Table of density, lattice parameter a and elastic constant C44 for crystals with the fcc structure

For 8 crystals with the fcc structure, the density, lattice parameter a and elastic constant C44 were calculated with PET-OMat-S in UPET 0.3.1 and are given in the table.

| crystal | density (g/cm³) | a (Å) | C44 (GPa) |
|---|---|---|---|
| K | 0.882 | 6.653 | 2.4 |
| Y | 4.566 | 5.057 | 25.5 |
| Sn | 7.041 | 4.820 | 11.8 |
| Ca | 1.583 | 5.520 | 13.8 |
| Bi | 11.129 | 4.996 | 15.4 |
| Re | 20.467 | 3.924 | 195.3 |
| Pd | 11.529 | 3.943 | 65.8 |
| In | 6.928 | 4.793 | 21.0 |

The highest elastic constant C44 in the table belongs to Re (195.3 GPa), the lowest to K (2.4 GPa). Where the elastic constant C44 is higher, the lattice parameter a is mostly smaller. Y goes against this: its elastic constant C44 is higher than that of Sn (25.5 GPa against 11.8 GPa), yet its lattice parameter a is larger (5.057 Å against 4.820 Å).